## Calculated electron–phonon coupling constant and volume per atom of crystals that contain molybdenum

The electron–phonon coupling constant and volume per atom reported here for 10 crystals that contain molybdenum are calculated values. They were obtained with the unnamed plane-wave code, using r2SCAN.

| crystal | structure | electron–phonon coupling λ | volume per atom (Å³) |
|---|---|---|---|
| NbWMo | I4mm | 0.2 | 16.4 |
| TiMo7 | P4/mmm | 0.3 | 15.6 |
| ZrMo2 | cubic Laves | 0.3 | 18.2 |
| Ta2VMo3 | P4/mmm | 0.4 | 15.9 |
| WMo2 | P-3m1 | 0.4 | 15.7 |
| Pd5Mo | P-62m | 0.4 | 14.8 |
| ZrTaMoSi6 | P2 | 0.4 | 14.7 |
| Ti3Ru2Mo | P4/mmm | 0.4 | 14.8 |
| Ti3MoN4 | P-6m2 | 0.5 | 9.7 |
| Mo2C | Pnnm | 0.7 | 12.4 |

The volume per atom ranges from 9.7 Å³ for Ti3MoN4 to 18.2 Å³ for ZrMo2. In general, a larger volume per atom is accompanied by a smaller electron–phonon coupling constant. This trend is not followed by Ta2VMo3 and TiMo7. For Ta2VMo3, the volume per atom is 15.9 Å³ and the electron–phonon coupling constant is 0.4, while for TiMo7 they are 15.6 Å³ and 0.3. Thus the volume per atom of Ta2VMo3 is larger, but its electron–phonon coupling constant is larger.